Elastic constant C12, shear modulus and elastic constant C33 for crystals that contain oxygen

This page collects calculated elastic constant C12, shear modulus and elastic constant C33 for 13 crystals that contain oxygen. The calculations used PET-OMat-S as implemented in UPET. Unlike the other columns, the mean atomic mass needs no calculation and follows from the formula.

```json
[
  {"crystal": "Ca2MnCuO6", "structure": "P4/mmm", "C12 (GPa)": 97.56, "shear modulus (GPa)": 64, "mean atomic mass (u)": 29.46, "C33 (GPa)": 257},
  {"crystal": "MgNi2O3", "structure": "P-3m1", "C12 (GPa)": 108.76, "shear modulus (GPa)": 101, "mean atomic mass (u)": 31.61, "C33 (GPa)": 297},
  {"crystal": "TiZnO3", "structure": "R-3", "C12 (GPa)": 152.26, "shear modulus (GPa)": 46, "mean atomic mass (u)": 32.25, "C33 (GPa)": 225},
  {"crystal": "YScMn2O6", "structure": "P-3m1", "C12 (GPa)": 125.38, "shear modulus (GPa)": 68, "mean atomic mass (u)": 33.97, "C33 (GPa)": 247},
  {"crystal": "NbVO4", "structure": "P-42_1m", "C12 (GPa)": 173.11, "shear modulus (GPa)": 78, "mean atomic mass (u)": 34.64, "C33 (GPa)": 350},
  {"crystal": "SrCaO2", "structure": "P4/mmm", "C12 (GPa)": 52.36, "shear modulus (GPa)": 62, "mean atomic mass (u)": 39.92, "C33 (GPa)": 179},
  {"crystal": "Mg2WGeO6", "structure": "R3", "C12 (GPa)": 133.81, "shear modulus (GPa)": 51, "mean atomic mass (u)": 40.11, "C33 (GPa)": 204},
  {"crystal": "Zn5CoO6", "structure": "P3m1", "C12 (GPa)": 108.80, "shear modulus (GPa)": 41, "mean atomic mass (u)": 40.15, "C33 (GPa)": 198},
  {"crystal": "Sr2CrCuO4", "structure": "P4/mmm", "C12 (GPa)": 104.72, "shear modulus (GPa)": 66, "mean atomic mass (u)": 44.35, "C33 (GPa)": 154},
  {"crystal": "BaFe2SnO6", "structure": "P4/mmm", "C12 (GPa)": 134.28, "shear modulus (GPa)": 52, "mean atomic mass (u)": 46.37, "C33 (GPa)": 235},
  {"crystal": "CdMoSnO6", "structure": "P312", "C12 (GPa)": 122.30, "shear modulus (GPa)": 37, "mean atomic mass (u)": 47.01, "C33 (GPa)": 108},
  {"crystal": "Ba2TiTaO6", "structure": "P4/mmm", "C12 (GPa)": 95.97, "shear modulus (GPa)": 97, "mean atomic mass (u)": 59.95, "C33 (GPa)": 257},
  {"crystal": "SrPt2O6", "structure": "P-31m", "C12 (GPa)": 100.42, "shear modulus (GPa)": 34, "mean atomic mass (u)": 63.75, "C33 (GPa)": 89}
]
```

Across the table the elastic constant C33 ranges from 89 GPa for SrPt2O6 to 350 GPa for NbVO4. Sorting by shear modulus roughly sorts by elastic constant C33 too: a higher shear modulus mostly goes with a higher elastic constant C33.

The tendency does not hold for Sr2CrCuO4 and TiZnO3. With a shear modulus of 66 GPa against 46 GPa, Sr2CrCuO4 still has an elastic constant C33 of 154 GPa, which is lower than the 225 GPa of TiZnO3. SrCaO2 and Mg2WGeO6 also go against the trend: SrCaO2 has the higher shear modulus (62 GPa against 51 GPa), yet its elastic constant C33 is lower than that of Mg2WGeO6 (179 GPa against 204 GPa). Among the 3 crystals that contain strontium, the elastic constant C33 averages 141 GPa. The other crystals average 238 GPa.